In this section we turn to 8 crystals of three elements, whose Young's modulus, Grüneisen parameter and Debye temperature were calculated with PBEsol using VASP 6.6.1 and are set out in the table below.

| crystal | Young's modulus (GPa) | Grüneisen parameter at 300 K | elastic Debye temperature (K) |
|---|---|---|---|
| Hf3SiO8 (Immm) | 281.19 | 1.1 | 529 |
| YRu3B2 (P6/mmm) | 297.73 | 2.0 | 510 |
| Y2SbP (P4/mmm) | 116.24 | 1.7 | 331 |
| Y3ScSb4 (Pm-3m) | 95.03 | 1.5 | 275 |
| La2SbAs (P4/mmm) | 89.60 | 1.6 | 249 |
| Sr2TeSe (P4/mmm) | 61.55 | 1.6 | 234 |
| Cs3RbF4 (Pm-3m) | 30.29 | 1.9 | 180 |
| CdHg3S4 (P-43m) | 44.23 | 0.3 | 174 |

Of the crystals listed, Hf3SiO8 has the highest Debye temperature, 529 K, and CdHg3S4 the lowest, at 174 K. The Young's modulus and the Debye temperature tend to go together: where the Young's modulus is higher, the Debye temperature is mostly higher as well. Compare YRu3B2 and Hf3SiO8. Although the Young's modulus of YRu3B2 is higher (297.73 GPa against 281.19 GPa), its Debye temperature (510 K) is lower than the 529 K of Hf3SiO8.